### Calculated ionisation energy, band gap and electron affinity of films that contain gallium

Calculations with HSE06@PBE in GPAW gave the ionisation energy, band gap and electron affinity of 11 films that contain gallium, which are listed here. The crystal structures had been relaxed beforehand with PBEsol.

| crystal | crystal structure | film | ionisation energy (eV) | band gap (eV) | electron affinity (eV) |
|---|---|---|---|---|---|
| Al4Ga2Sb3As3(11-20) | – | 9 Å, As at the surface | 5.23 | 1.36 | 3.86 |
| Al2Ga3As5(010) | Cm | 8.1 Å | 5.52 | 1.70 | 3.82 |
| Al2GaAsP2(100) | Imm2 | 11.7 Å | 5.90 | 1.82 | 4.08 |
| Al2GaP3(010) | Imm2 | 17.4 Å | 6.01 | 1.84 | 4.17 |
| Al2Ga2P3Cl3(100) | – | 10 Å, P at the surface | 5.96 | 2.07 | 3.89 |
| Ga4InAs2P3(010) | Cm | 4.0 Å | 5.78 | 2.39 | 3.39 |
| Ga5InN6(10-10) | P31m | 14.6 Å | 6.79 | 2.64 | 4.15 |
| AlGa2P3(11-20) | P3m1 | 3.9 Å | 6.19 | 2.70 | 3.49 |
| Li2AlGaO4(010) | C2/m | 4.3 Å | 6.64 | 3.68 | 2.96 |
| Al5GaN6(10-10) | P31m | 9.4 Å | 6.77 | 4.11 | 2.66 |
| GaPO4(110) | C222_1 | 5.0 Å | 9.72 | 6.39 | 3.33 |

Of the crystals listed, GaPO4(110) has the highest ionisation energy (9.72 eV) and Al4Ga2Sb3As3(11-20) the lowest ionisation energy (5.23 eV). In most cases, a higher ionisation energy goes with a larger band gap. The tendency does not hold for Al2GaP3(010) and Ga4InAs2P3(010). Although Al2GaP3(010) has the higher ionisation energy, 6.01 eV compared with 5.78 eV, its band gap of 1.84 eV is smaller than the 2.39 eV of Ga4InAs2P3(010). Ga5InN6(10-10) and Li2AlGaO4(010) form a further exception: Ga5InN6(10-10) has the higher ionisation energy (6.79 eV against 6.64 eV), yet its band gap is smaller than that of Li2AlGaO4(010) (2.64 eV against 3.68 eV). The 8 crystals that contain aluminium have a mean ionisation energy of 6.03 eV, the others one of 7.43 eV.